# Calculated Poisson's ratio, Debye temperature and mean nearest-neighbour distance of crystals of space group Pm

The Poisson's ratio, Debye temperature and mean nearest-neighbour distance in this table belong to 11 crystals of space group Pm and result from calculations with PET-OMat-S in UPET.

```
crystal,Poisson's ratio,elastic Debye temperature (K),mean nearest-neighbour distance (Å)
Al3BP2N2,0.2623,722.46,1.87
Nb2W3C2N3,0.2300,647.49,2.21
Sc3GaIn2N6,0.2822,522.95,2.22
Y4Sc2InBN8,0.3016,444.95,2.06
HfSi2GeSn2N8,0.3570,415.55,1.85
Ta3Ir4MoSi4,0.3191,367.26,2.48
Ti2Al2Cu3Ag,0.3452,346.25,2.55
Mg4TeSe2S,0.3410,246.09,2.56
ZnCd2HgS4,0.3352,226.58,2.47
Cd3Ni3S4,0.3685,206.92,2.31
ZrNiPt2Ge4,0.4078,200.10,2.51
```

In general, a higher Debye temperature goes with a smaller mean nearest-neighbour distance in this table. Compare Nb2W3C2N3 and HfSi2GeSn2N8: the Debye temperature is 647.49 K for Nb2W3C2N3 and 415.55 K for HfSi2GeSn2N8, while the mean nearest-neighbour distance is 2.21 Å and 1.85 Å. So Nb2W3C2N3 has the higher Debye temperature but a larger mean nearest-neighbour distance. The mean nearest-neighbour distance is largest for Mg4TeSe2S, at 2.56 Å, and smallest for HfSi2GeSn2N8, at 1.85 Å.